The table below lists the lattice parameter b and lattice parameter c of 6 crystals of space group Imma that contain ruthenium, as calculated with r2SCAN in the unnamed code.

| crystal | b (Å) | c (Å) |
|---|---|---|
| Co2RuO4 | 5.8718 | 8.648 |
| InRuPb | 6.5854 | 6.539 |
| SrRuO3 | 7.8146 | 5.620 |
| RuPbO3 | 7.8376 | 5.661 |
| NbCoRu | 5.0047 | 6.935 |
| RuW | 7.8324 | 5.473 |

- At the upper end of the lattice parameter b values stands RuPbO3, with 7.8376 Å. At the lower end stands NbCoRu, with 5.0047 Å.
- The lattice parameter c and the lattice parameter b tend to move in opposite directions: where the lattice parameter c is larger, the lattice parameter b is mostly smaller.
- Co2RuO4 and NbCoRu illustrate that the relation is not strict: Co2RuO4 has the larger lattice parameter c of the two (8.648 Å against 6.935 Å), yet the larger lattice parameter b (5.8718 Å against 5.0047 Å).